Films with (11-20) faces that contain nitrogen: band gap, surface energy, mean nearest-neighbour distance and electron affinity

The band gap, surface energy, mean nearest-neighbour distance and electron affinity below were calculated for 8 films with (11-20) faces that contain nitrogen with LDA, using Quantum ESPRESSO.

| crystal | crystal structure | film | band gap (eV) | surface energy (J/m²) | mean nearest-neighbour distance (Å) | electron affinity (eV) |
|---|---|---|---|---|---|---|
| ScAlN2(11-20) | R3m | 6.5 Å | 2.04 | 1.739 | 1.88 | 2.56 |
| Sc2InN3(11-20) | P3m1 | 6.9 Å | 1.29 | 1.750 | 2.02 | 3.08 |
| YSc2AlN4(11-20) | R3m | 4.7 Å | 1.16 | 2.680 | 1.99 | 2.67 |
| GaInN2(11-20) | P3m1 | 10.0 Å | 0.77 | 1.549 | 1.94 | 4.88 |
| YScAlN3(11-20) | P3m1 | 4.7 Å | 0.58 | 2.741 | 2.04 | 3.12 |
| InN(11-20) | wurtzite | 5.2 Å | 0.34 | 1.677 | 2.07 | 5.14 |
| GaInAsN(11-20) | P3m1 | 7.1 Å | 0.25 | 0.032 | 2.13 | 4.52 |
| ScGaN2(11-20) | R-3m | 4.6 Å | 0.19 | 2.751 | 2.02 | 3.91 |

Band gap ranges from 0.19 eV for ScGaN2(11-20) to 2.04 eV for ScAlN2(11-20). Crystals with a larger band gap mostly have a smaller mean nearest-neighbour distance. Sc2InN3(11-20) and GaInN2(11-20) break the pattern. The band gap of Sc2InN3(11-20) is larger (1.29 eV against 0.77 eV), but its mean nearest-neighbour distance is larger (2.02 Å against 1.94 Å). InN(11-20) likewise runs against the trend. Its band gap of 0.34 eV is larger than the 0.19 eV of ScGaN2(11-20), while its mean nearest-neighbour distance of 2.07 Å is larger than the 2.02 Å of ScGaN2(11-20).